# Calculated lattice parameter a, band gap and density for crystals of space group Fm-3m that contain fluorine

For 6 crystals of space group Fm-3m that contain fluorine I calculated the lattice parameter a, band gap and density with PBEsol+D3(BJ), using SIESTA 5.4.2. The results are in the table. The mean atomic mass column comes straight from the formula, not from the calculations.

| crystal | a (Å) | mean atomic mass (u) | band gap (eV) | density (g/cm³) |
|---|---|---|---|---|
| Cs2InBiF6 | 9.55 | 70.36 | 1.583 | 5.37 |
| CsInF3 | 9.26 | 60.94 | 2.344 | 5.10 |
| Cs2AgBiF6 | 9.23 | 69.67 | 2.487 | 5.89 |
| Rb2KAsF6 | 8.94 | 39.89 | 4.534 | 3.71 |
| KSbF6 | 8.98 | 34.36 | 4.809 | 2.52 |
| Cs2NaBiF6 | 9.03 | 61.18 | 4.982 | 5.52 |

Sorting by lattice parameter a roughly reverses the order by band gap, since larger lattice parameters a tend to come with smaller band gaps. An exception is Cs2NaBiF6: its lattice parameter a is larger than that of Rb2KAsF6 (9.03 Å against 8.94 Å), yet its band gap is larger (4.982 eV against 4.534 eV). I get the largest band gap for Cs2NaBiF6, at 4.982 eV, and the smallest band gap for Cs2InBiF6, at 1.583 eV. Band gaps from PBEsol+D3(BJ) are usually smaller than measured ones.